Calculated minimum direct gaps of crystals of three elements

For 8 crystals of three elements, I calculated the minimum direct gaps with PBEsol+D3(BJ) in Quantum ESPRESSO. The results are in the table below. Before these calculations, the structures were relaxed with PBE. The column for mean atomic mass requires no calculation, since it follows from the formula.

| crystal | minimum direct gap (eV) | mean atomic mass (u) |
|---|---|---|
| Ca3PCl3 (Pm-3m) | 1.77 | 36.79 |
| Mg2PBr (P3m1) | 1.73 | 39.87 |
| Zn4SeS3 (P3m1) | 1.35 | 54.58 |
| CsNaCl2 (R-3m) | 4.46 | 56.70 |
| Ga2AsP (Cm) | 0.74 | 61.34 |
| Ca3PI3 (Pm-3m) | 1.28 | 75.99 |
| Cd2SeS (R3m) | 0.47 | 83.96 |
| Cd5Pb3Te8 (Cm) | 1.09 | 137.78 |

In the table, CsNaCl2 has the largest minimum direct gap and Cd2SeS the smallest minimum direct gap, with values of 4.46 eV and 0.47 eV respectively. There is a general tendency for the minimum direct gap to be smaller where the mean atomic mass is higher. This does not hold for CsNaCl2 and Mg2PBr. The mean atomic mass of CsNaCl2 is higher, at 56.70 u against 39.87 u, but its minimum direct gap is larger, at 4.46 eV against 1.73 eV.